Computed density, mean nearest-neighbour distance and density of states near the Fermi level for a set of crystals of two elements

We report the density, mean nearest-neighbour distance and density of states near the Fermi level of 7 crystals of two elements, calculated at the revPBE+D3(BJ) level with VASP 6.6.1. The mean atomic mass requires no calculation, as it is fixed by the chemical formula.

| crystal | mean atomic mass (u) | density (g/cm³) | mean nearest-neighbour distance (Å) | DOS within 0.2 eV of the Fermi level (states/eV per atom) |
|---|---|---|---|---|
| NaAu2 (cubic Laves) | 138.98 | 11.781 | 2.9073 | 0.23 |
| InTe (rock salt) | 121.21 | 6.919 | 3.0755 | 0.46 |
| TlBi (CsCl type) | 206.68 | 11.639 | 3.3709 | 0.55 |
| NaAg2 (cubic Laves) | 79.58 | 6.654 | 2.9206 | 0.27 |
| SnC (Pnnm) | 65.36 | 6.637 | 1.8692 | 0.10 |
| Ge3Pb (P3m1) | 106.27 | 6.383 | 2.5745 | 0.16 |
| NaIn2 (cubic Laves) | 84.21 | 5.195 | 3.2321 | 0.47 |

Ordering the crystals by mean nearest-neighbour distance gives exactly the same sequence as ordering them by density of states near the Fermi level, with no exceptions. TlBi shows the highest density of states near the Fermi level of the set (0.55 states/eV per atom). At the other end lies SnC, with 0.10 states/eV per atom.